# Band gap and volume per atom for crystals of the ReO3 type

This page collects calculated band gap and volume per atom for 9 crystals of the ReO3 type. The calculations used LDA as implemented in SIESTA. Unlike the other columns, the mean atomic mass needs no calculation and follows from the formula.

```
crystal  band gap (eV)  volume per atom (Å³)  mean atomic mass (u)
BiH3               0.0                  17.6                 53.00
AlF3               7.6                  11.3                 20.99
TlH3               0.0                  14.5                 51.85
ReO3               0.0                  12.9                 58.55
BH3                0.0                   5.6                  3.46
WO3                0.4                  13.6                 57.96
WS3                0.0                  24.5                 70.00
InF3               3.6                  17.4                 42.95
BiCl3              0.9                  38.6                 78.83
```

The volume per atom mostly follows the mean atomic mass. A crystal whose mean atomic mass is higher usually also has a larger volume per atom. ReO3 goes against this tendency. Its mean atomic mass is higher than that of InF3 (58.55 u against 42.95 u), yet its volume per atom is smaller (12.9 Å³ against 17.4 Å³). Band gaps from LDA typically underestimate the measured ones.